## The Young's modulus, density and volume per atom of crystals of space group R3m that contain selenium

In the table that follows, 15 crystals of space group R3m that contain selenium are listed together with their Young's modulus, density and volume per atom, as calculated with PET-MAD-S 1.6+D3(BJ) in UPET.

| crystal | Young's modulus (GPa) | density (g/cm³) | volume per atom (Å³) |
|---|---|---|---|
| ZnPbTeSe | 30.3 | 6.246 | 31.8 |
| InSbSe3 | 37.9 | 6.088 | 25.8 |
| Bi4Te5Se | 41.4 | 7.614 | 33.9 |
| Bi2Sb2Te5Se | 42.2 | 6.980 | 32.8 |
| InSbTeSe2 | 43.6 | 6.280 | 27.6 |
| Al4TeSe2S | 44.3 | 3.472 | 25.4 |
| Ga2TeSe | 45.5 | 5.283 | 27.2 |
| Bi4TeSe5 | 48.0 | 7.586 | 29.7 |
| Mg5Se2S3 | 49.8 | 2.630 | 23.7 |
| Bi2TeSeS | 53.5 | 7.407 | 29.4 |
| ScBiTeSe2 | 63.6 | 6.418 | 27.9 |
| ZnInAsSe | 66.0 | 5.464 | 25.4 |
| Mg2Zn3SeS4 | 69.2 | 3.557 | 21.1 |
| BeCdSeS | 76.2 | 4.662 | 20.7 |
| Zn3Be2SeS4 | 105.4 | 3.930 | 17.8 |

At one end of the range lies Zn3Be2SeS4, with a Young's modulus of 105.4 GPa, and at the other end lies ZnPbTeSe, with a Young's modulus of 30.3 GPa. Crystals with a larger volume per atom tend to have a lower Young's modulus. The tendency does not hold for Bi4TeSe5 and InSbSe3. Here Bi4TeSe5 has the larger volume per atom (29.7 Å³, against 25.8 Å³ for InSbSe3), but its Young's modulus, 48.0 GPa, is higher than the 37.9 GPa found for InSbSe3. Averaged over the 9 crystals that contain tellurium, the Young's modulus amounts to 45.8 GPa. For the rest of the table the corresponding mean is 67.4 GPa.